The table lists the formation energy, mean nearest-neighbour distance and maximum zone-centre phonon frequency without LO shift of 8 crystals of three elements, calculated with PET-MAD-S 1.6 in UPET 0.3.1.

<table>
<tr><th>crystal</th><th>structure</th><th>formation energy (eV/atom)</th><th>mean nearest-neighbour distance (Å)</th><th>max. phonon at Γ, no LO shift (cm⁻¹)</th></tr>
<tr><td>Sc4GaN5</td><td>R-3m</td><td>-1.8165</td><td>2.2071</td><td>693.80</td></tr>
<tr><td>LaAl3Pt</td><td>I4mm</td><td>-0.9395</td><td>2.6235</td><td>316.18</td></tr>
<tr><td>SrPd2As2</td><td>I4/mmm</td><td>-0.8449</td><td>2.7087</td><td>191.84</td></tr>
<tr><td>TiTa3C2</td><td>C2/m</td><td>-0.7588</td><td>2.1701</td><td>703.12</td></tr>
<tr><td>Ta2AlC</td><td>R-3m</td><td>-0.5656</td><td>2.3465</td><td>639.63</td></tr>
<tr><td>Cs2NF</td><td>Imm2</td><td>-0.4166</td><td>2.8891</td><td>239.53</td></tr>
<tr><td>InAgAu2</td><td>F-43m</td><td>-0.0635</td><td>2.8911</td><td>121.86</td></tr>
<tr><td>Zr3Ag3Hg2</td><td>Pmm2</td><td>-0.0051</td><td>2.9562</td><td>190.76</td></tr>
</table>

- Of all entries, Zr3Ag3Hg2 gave the highest formation energy (-0.0051 eV/atom) and Sc4GaN5 the lowest (-1.8165 eV/atom).
- The mean nearest-neighbour distance mostly rose with the formation energy across the table.
- An exception appeared between TiTa3C2 and LaAl3Pt. The formation energy was -0.7588 eV/atom for TiTa3C2 and -0.9395 eV/atom for LaAl3Pt, but the mean nearest-neighbour distance was 2.1701 Å and 2.6235 Å, so the mean nearest-neighbour distance of TiTa3C2 was smaller.